Crystals of two elements, calculated Fermi velocity and density of states near the Fermi level

The following Fermi velocity and density of states near the Fermi level of 7 crystals of two elements come from calculations I ran in PySCF with PW91. The crystal structures were relaxed beforehand with PBE.

| crystal | mean Fermi velocity (×10⁵ m/s) | DOS within 0.2 eV of the Fermi level (states/eV per atom) |
|---|---|---|
| FeTe (NiAs type) | 2.92 | 1.018 |
| TaW (Cmmm) | 6.31 | 0.755 |
| YbSe (rock salt) | 1.20 | 0.681 |
| PbBi (P4/mmm) | 11.25 | 0.518 |
| InSe (rock salt) | 8.19 | 0.513 |
| LaO (rock salt) | 8.25 | 0.434 |
| SiGe (NiAs type) | 11.36 | 0.365 |

On the whole, the density of states near the Fermi level falls as the Fermi velocity rises, though not for every pair. FeTe and YbSe go against this: FeTe has the higher Fermi velocity of the two (2.92 ×10⁵ m/s against 1.20 ×10⁵ m/s), yet its density of states near the Fermi level is higher (1.018 states/eV per atom against 0.681 states/eV per atom). Of all entries, SiGe shows the highest Fermi velocity (11.36 ×10⁵ m/s) and YbSe the lowest (1.20 ×10⁵ m/s).